This table lists 15 films that contain palladium with their work function and density of states near the Fermi level. All values were calculated with PBEsol in VASP 6.6.1.

| crystal | crystal structure | film | work function (eV) | DOS within 0.2 eV of the Fermi level (states/eV per atom) |
|---|---|---|---|---|
| Li4NiPdAs4(100) | C2/m | 6.3 Å | 3.321 | 0.21 |
| HfTi3Pd2(101) | – | 12 Å, Hf at the surface | 3.340 | 0.89 |
| La2CdPd4Pb(10-10) | P-3m1 | 4.0 Å | 3.345 | 0.75 |
| CoPdSn2(10-10) | P-3m1 | 13.6 Å | 4.258 | 0.57 |
| NiPdSi2(010) | Pmmn | 4.9 Å | 4.502 | 0.46 |
| Al2Ga2PdGe(11-20) | R3m | 4.3 Å | 4.585 | 0.38 |
| FePd(10-10) | R-3m | 3.9 Å | 4.677 | 0.90 |
| CuAgPdSn(100) | Pmn2_1 | 6.8 Å | 4.677 | 0.52 |
| PdSe(11-20) | NiAs type | 3.8 Å | 4.712 | 0.99 |
| NiPd2IrGe2(001) | P-4m2 | 19.1 Å | 4.792 | 0.46 |
| Pd3P(010) | – | 7 Å, Pd at the surface | 4.807 | 0.37 |
| InPd3(100) | I4/mmm | 4.1 Å | 4.816 | 0.61 |
| CrPdSbAs(10-10) | – | 7 Å, As at the surface | 4.859 | 0.55 |
| NiPd2IrSi2(11-20) | P3m1 | 5.9 Å | 4.893 | 0.50 |
| FePd3(111) | Cu3Au type | 4.4 Å | 5.143 | 1.03 |

Of all entries, FePd3(111) has the highest density of states near the Fermi level (1.03 states/eV per atom) and Li4NiPdAs4(100) the lowest (0.21 states/eV per atom). Knowing the density of states near the Fermi level of a crystal here says little about its work function. A mean density of states near the Fermi level of 0.41 states/eV per atom is found for the 4 crystals that contain nickel, and one of 0.69 states/eV per atom for all others.